Films that contain carbon and their calculated electron affinity, ionisation energy and minimum direct gap

The table below lists the electron affinity, ionisation energy and minimum direct gap of 7 films that contain carbon, which we calculate with PBE in GPAW 26.7.0.

| crystal | crystal structure | film | electron affinity (eV) | ionisation energy (eV) | minimum direct gap (eV) |
|---|---|---|---|---|---|
| Cs2C2SN2O(100) | – | 8 Å, O at the surface | 1.14 | 5.26 | 4.1 |
| SiCO4(010) | – | 8 Å, O at the surface | 2.53 | 8.13 | 5.6 |
| KYC4(010) | C2/m | 5.8 Å | 3.12 | 5.46 | 2.4 |
| GePb3C2(11-20) | P3m1 | 6.0 Å | 3.51 | 3.72 | 0.4 |
| TaGaC2(11-20) | R3m | 8.6 Å | 3.68 | 4.27 | 0.7 |
| GeSn2C(11-20) | R3m | 7.9 Å | 4.03 | 4.21 | 0.3 |
| Si2SnC3(100) | Imm2 | 6.5 Å | 4.70 | 5.14 | 0.8 |

The ionisation energy is highest for SiCO4(010), at 8.13 eV, and lowest for GePb3C2(11-20), at 3.72 eV. On the whole, the ionisation energy rises with the minimum direct gap, with some exceptions. The tendency does not hold for Cs2C2SN2O(100) and KYC4(010). With 4.1 eV against 2.4 eV, Cs2C2SN2O(100) has the larger minimum direct gap, yet its ionisation energy is lower: 5.26 eV against 5.46 eV.